Films that contain ruthenium: calculated surface energy, density of states near the Fermi level, mean nearest-neighbour distance and work function

Here are the surface energy, density of states near the Fermi level, mean nearest-neighbour distance and work function I got for 11 films that contain ruthenium. All values were calculated in the unnamed plane-wave code with r2SCAN.

```
crystal        crystal structure    film  surface energy (J/m²)  DOS within 0.2 eV of the Fermi level (states/eV per atom)  mean nearest-neighbour distance (Å)  work function (eV)
Nb8Ru(101)                I4/mmm   9.2 Å                    2.6                                                       0.97                                2.654                3.66
Zn3Ru(100)                I4/mmm   5.6 Å                    1.9                                                       0.78                                2.574                4.50
Al3NiRu(110)                I4mm   6.5 Å                    1.7                                                       0.40                                2.474                4.68
Al3CoRu2(100)               Cmmm   8.3 Å                    2.5                                                       0.71                                2.516                4.76
VRu(110)               CsCl type  16.8 Å                    2.4                                                       1.33                                2.529                4.64
IrRuSi2(110)              P4/mmm  14.8 Å                    0.6                                                       0.42                                2.463                4.86
RuSi(110)              CsCl type  12.3 Å                    1.7                                                       0.27                                2.470                4.98
NiRu2Si6(100)               Immm   7.7 Å                    1.4                                                       0.37                                2.320                4.95
RuO3(11-20)               P6_322   4.7 Å                    0.7                                                       0.66                                1.748                6.68
IrRuSiGe(110)               P4mm   4.1 Å                    1.5                                                       0.85                                2.519                5.00
RuO2(001)                 rutile  15.5 Å                    2.0                                                       0.43                                1.909                4.43
```

There was a general tendency for a larger mean nearest-neighbour distance to go with a higher density of states near the Fermi level. This did not hold for RuSi(110) compared with RuO3(11-20). With a larger mean nearest-neighbour distance of 2.470 Å against 1.748 Å, RuSi(110) still had a lower density of states near the Fermi level, 0.27 states/eV per atom against 0.66 states/eV per atom. Another exception was Al3NiRu(110). Its mean nearest-neighbour distance of 2.474 Å was larger than the 1.909 Å of RuO2(001), but its density of states near the Fermi level, 0.40 states/eV per atom, was lower than the 0.43 states/eV per atom of RuO2(001).